Here we look at 7 crystals of space group I4/mmm that contain silver. Their mean nearest-neighbour distance, elastic constant C11 and bulk modulus, as listed below, are results of calculations with EAM, performed in LAMMPS 22 Jul 2025.

| crystal | mean nearest-neighbour distance (Å) | C11 (GPa) | bulk modulus (GPa) |
|---|---|---|---|
| Cu4Ag5 | 2.67 | 178.7 | 118.1 |
| Al3Ag | 2.87 | 123.0 | 96.3 |
| CoAg2 | 2.70 | 208.0 | 130.7 |
| Co4Cu3Ag | 2.54 | 161.9 | 130.4 |
| Co2Ag | 2.55 | 235.3 | 152.0 |
| Cu2AgAu | 2.70 | 172.7 | 126.2 |
| CoCu2Ag | 2.65 | 138.4 | 122.8 |

When we compare bulk modulus and elastic constant C11, we find that the two tend to rise together: a higher bulk modulus mostly goes with a higher elastic constant C11. The tendency does not hold for every pair. Compare Co4Cu3Ag and Cu4Ag5: Co4Cu3Ag has the higher bulk modulus (130.4 GPa against 118.1 GPa), while its elastic constant C11 is lower (161.9 GPa against 178.7 GPa). The bulk modulus ranges from 96.3 GPa for Al3Ag to 152.0 GPa for Co2Ag.